### Data set on crystals of space group P3m1, with lattice parameter a, formation energy, density and band gap

For 8 crystals of space group P3m1, lattice parameter a, formation energy, density and band gap were calculated with r2SCAN+D4 in the unnamed code and are given in the table.

```
crystal	a (Å)	formation energy (eV/atom)	density (g/cm³)	band gap (eV)
ZnCd5Te4Se2	4.46	-0.589	5.7	0.8
Ga6AsPN4	3.40	-0.351	5.7	0.0
GaIn2Sb3	4.52	-0.197	5.6	0.0
BeCd5Te4Se2	4.40	-0.545	5.6	0.7
In3P2N	3.95	-0.125	5.3	0.0
Ga4Se3S	3.71	-0.711	4.8	1.6
AlGaTeSe	3.92	-0.569	4.5	1.2
AlIn2AsP2	4.10	-0.447	4.4	1.2
```

In most pairs of crystals, the one with the higher formation energy had the smaller band gap. Against this tendency, AlIn2AsP2 had a higher formation energy than ZnCd5Te4Se2 (-0.447 eV/atom and -0.589 eV/atom) but a larger band gap (1.2 eV and 0.8 eV).